**Calculated longitudinal speed of sound, transverse speed of sound and elastic constant C33 of crystals of three elements**

Calculations with PBEsol in the unnamed plane-wave code gave the longitudinal speed of sound, transverse speed of sound and elastic constant C33 of the 15 crystals of three elements shown below.

```
crystal   structure  longitudinal speed of sound (km/s)  transverse speed of sound (km/s)  C33 (GPa)
ScInTe2        R-3m                                 3.4                              2.04       65.9
AlCd2Cu5     I4/mmm                                 4.6                              2.26      148.2
LiRhO2         R-3m                                 5.6                              2.83      162.1
ScIn5N6        P3m1                                 5.7                              2.86      203.0
HfCdO3          R3c                                 5.6                              2.90      219.9
Ga6As5P        P3m1                                 5.0                              2.94      160.5
Ti2AlRu        P3m1                                 6.0                              3.02      281.6
MnAl2Ir      P4/mmm                                 6.0                              3.39      312.1
Ca4As2O      I4/mmm                                 5.9                              3.54      117.2
WSiN2          P3m1                                 6.9                              3.59      544.9
ZrTiSi        P-62m                                 7.0                              4.05      201.1
Sc2InN3      P4/mmm                                 8.0                              4.76      336.2
Sc5GaN6       P-3m1                                 9.1                              5.35      436.2
TiMoN2     P6_3/mmc                                 9.2                              5.50      797.7
TiVC2        P4/mmm                                10.3                              6.29      650.8
```

Crystals with a higher elastic constant C33 tend to have a higher longitudinal speed of sound as well. Compare LiRhO2 and Ca4As2O. The elastic constant C33 is higher for LiRhO2 (162.1 GPa) than for Ca4As2O (117.2 GPa), while the longitudinal speed of sound is lower for LiRhO2 (5.6 km/s) than for Ca4As2O (5.9 km/s). A further exception is Ti2AlRu, which has a higher elastic constant C33 than ZrTiSi (281.6 GPa against 201.1 GPa), yet its longitudinal speed of sound is lower: 6.0 km/s against 7.0 km/s. Averaged over the 4 crystals that contain titanium, the elastic constant C33 is 482.8 GPa. The remaining crystals average 246.0 GPa.